This table gathers calculated values of the shear modulus, basal-plane Drude plasma energy and lattice parameter a for 7 crystals of space group R3m that contain carbon. All of them come from PBEsol calculations run in the unnamed plane-wave code.

```
crystal  shear modulus (GPa)  basal-plane Drude plasma energy (eV)  a (Å)
HfVMoC2                141.3                                  3.91  3.087
ZrVC                    60.4                                  4.41  3.139
VWC2                    55.8                                  4.95  3.219
TaMoC2                  49.3                                  4.56  3.350
TiVC                    46.6                                  4.16  2.982
TiTaC                   45.4                                  4.31  3.084
TiNbC                   32.6                                  4.27  3.094
```

Among all entries, VWC2 shows the highest basal-plane Drude plasma energy and HfVMoC2 the lowest basal-plane Drude plasma energy, with values of 4.95 eV and 3.91 eV respectively. Comparing the columns shows that a larger lattice parameter a mostly accompanies a higher basal-plane Drude plasma energy, even if the pattern has exceptions.

The tendency does not hold for VWC2 and TaMoC2. Here the crystal with the higher basal-plane Drude plasma energy is VWC2 (4.95 eV against 4.56 eV), but the lattice parameter a of VWC2 (3.219 Å) is smaller than that of TaMoC2 (3.350 Å). The series TiVC 4.16 eV, TiNbC 4.27 eV, TiTaC 4.31 eV differs in a single element that descends one group, and along it the basal-plane Drude plasma energy goes up each time.